# Calculated bulk modulus and Young's modulus for crystals of space group Pm that contain nitrogen

The table below lists the bulk modulus and Young's modulus of 9 crystals of space group Pm that contain nitrogen, calculated with PET-OMAD-S in UPET.

\begin{tabular}{lrr}
\hline
crystal & bulk modulus (GPa) & Young's modulus (GPa) \\
\hline
GaIn3As3N & 67 & 78.5 \\
TiNb2CN2 & 248 & 330.8 \\
SiGe3Sn2N8 & 158 & 167.1 \\
GaIn3SbN3 & 66 & 72.0 \\
GaAl3N4 & 192 & 276.2 \\
AlGaIn2N4 & 158 & 193.9 \\
Ta3Nb5N8 & 302 & 440.9 \\
ScAlGa2N4 & 172 & 202.2 \\
Al3Ga2B3N8 & 236 & 350.7 \\
\hline
\end{tabular}

On the whole, Young's modulus increases along with bulk modulus: where the bulk modulus is higher, the Young's modulus is usually higher too. Exceptions exist, such as TiNb2CN2 compared with Al3Ga2B3N8. The bulk modulus of TiNb2CN2 (248 GPa) is higher than that of Al3Ga2B3N8 (236 GPa), but its Young's modulus (330.8 GPa) is lower than 350.7 GPa. Averaged over the 3 crystals that contain indium, the Young's modulus comes to 114.8 GPa, while the other crystals give a mean of 294.6 GPa.